## Calculated lattice parameter a and band gap of crystals with the zinc-blende structure

For 11 crystals with the zinc-blende structure, the lattice parameter a and band gap listed here come from calculations with r2SCAN+rVV10, carried out in VASP.

| crystal | a (Å) | band gap (eV) |
|---|---|---|
| GaN | 4.50 | 2.129 |
| InBi | 6.73 | 0.000 |
| GeS | 6.02 | 0.000 |
| CuCl | 5.33 | 0.927 |
| NaF | 5.03 | 6.235 |
| GaSb | 6.11 | 0.478 |
| CuI | 5.99 | 1.673 |
| GaBi | 6.34 | 0.000 |
| GaP | 5.43 | 1.788 |
| GaAs | 5.65 | 1.000 |
| AlP | 5.46 | 1.865 |

The largest lattice parameter a in the table belongs to InBi, at 6.73 Å, while GaN sits at the other end with 4.50 Å. Broadly speaking, a larger lattice parameter a goes hand in hand with a smaller band gap in this table. The comparison between CuI and CuCl breaks the pattern. The lattice parameter a is 5.99 Å for CuI and 5.33 Å for CuCl, but the band gap of CuI, 1.673 eV, is larger than the 0.927 eV found for CuCl. The series GaN 4.50 Å, GaP 5.43 Å, GaAs 5.65 Å, GaSb 6.11 Å, GaBi 6.34 Å shows how the lattice parameter a increases step by step as one element is swapped for its heavier group neighbours.